Computed formation energy and volume per atom, crystals of space group P6/mmm that contain aluminium

Here we list 7 crystals of space group P6/mmm that contain aluminium together with their formation energy and volume per atom. The values are results of PBE calculations that we run in VASP 6.6.1. We take the mean atomic mass from the formula, not from the calculations.

| crystal | mean atomic mass (u) | formation energy (eV/atom) | volume per atom (Å³) |
|---|---|---|---|
| LiAl6Ni6 | 40 | -0.518 | 13.1 |
| CaAl6Ga3Co2 | 44 | -0.342 | 17.4 |
| SrAl9Ni2 | 37 | -0.359 | 17.8 |
| KAl9Fe2 | 33 | -0.190 | 18.2 |
| SrMn2Al9 | 37 | -0.211 | 18.4 |
| SrAl9Co2 | 37 | -0.405 | 17.6 |
| SmCr2AlCu2 | 68 | -0.001 | 17.0 |

At the top of the range for volume per atom stands SrMn2Al9 with 18.4 Å³. At the bottom stands LiAl6Ni6 with 13.1 Å³. As a rule, where the volume per atom is larger, the mean atomic mass is lower. Compare CaAl6Ga3Co2 with LiAl6Ni6: CaAl6Ga3Co2 has the larger volume per atom, 17.4 Å³ against 13.1 Å³, while its mean atomic mass of 44 u is higher than the 40 u of LiAl6Ni6.